# Table of lattice parameter c and mean nearest-neighbour distance for crystals of space group P-4m2

The values of lattice parameter c and mean nearest-neighbour distance in this table are calculated, not measured. They come from revPBE runs in Quantum ESPRESSO for 6 crystals of space group P-4m2. Mean atomic masses are taken from the formulas.

```
crystal  mean atomic mass (u)   c (Å)  mean nearest-neighbour distance (Å)
B2AsN                    27.6  4.3108                                1.792
Si2GeC                   35.2  5.1510                                2.087
Ge3C                     57.5  5.3163                                2.200
GaAlP2                   39.7  5.5275                                2.393
GeSn2C                   80.5  5.7870                                2.397
SiGe3                    61.5  5.7060                                2.460
```

The lattice parameter c is largest for GeSn2C, with 5.7870 Å. It is smallest for B2AsN, with 4.3108 Å. Crystals with a larger mean nearest-neighbour distance mostly have a larger lattice parameter c as well. The tendency has exceptions. SiGe3 has a larger mean nearest-neighbour distance than GeSn2C, at 2.460 Å against 2.397 Å. Yet its lattice parameter c is smaller, at 5.7060 Å against 5.7870 Å.